Calculations with PBE in CP2K were carried out for 9 films with (100) faces, and the resulting work function and density of states near the Fermi level are tabulated below. All structures used here had been relaxed beforehand, with PBEsol.

| crystal | crystal structure | film | work function (eV) | DOS within 0.2 eV of the Fermi level (states/eV per atom) |
|---|---|---|---|---|
| Na2LiTe3(100) | Cmcm | 7.0 Å | 3.529 | 0.316 |
| Zr2SiGe(100) | Pmn2_1 | 7.6 Å | 3.621 | 0.480 |
| CaSb2(100) | Cmcm | 6.8 Å | 3.754 | 0.502 |
| LaNi2As2(100) | P4/nmm | 4.2 Å | 3.814 | 0.592 |
| TiSi(100) | Cmmm | 5.4 Å | 3.960 | 0.882 |
| YCu2Ge2(100) | I4/mmm | 6.0 Å | 4.145 | 0.559 |
| ZrTiSi2Ge2(100) | C2 | 4.4 Å | 4.268 | 0.583 |
| TiGeSb(100) | P4/nmm | 5.5 Å | 4.335 | 0.889 |
| RuO2(100) | rutile | 11.2 Å | 5.655 | 0.589 |

At one end of the range lies TiGeSb(100), whose density of states near the Fermi level of 0.889 states/eV per atom is the highest in the table. At the other end lies Na2LiTe3(100), with 0.316 states/eV per atom. As a rule, though not without exceptions, the density of states near the Fermi level is higher for those crystals whose work function is larger. An exception to this is found in YCu2Ge2(100) and LaNi2As2(100). The work function of YCu2Ge2(100) is larger (4.145 eV against 3.814 eV), yet its density of states near the Fermi level is lower, at 0.559 states/eV per atom compared with 0.592 states/eV per atom. The 3 crystals that contain titanium have a mean density of states near the Fermi level of 0.785 states/eV per atom, whereas the mean for the others is 0.506 states/eV per atom.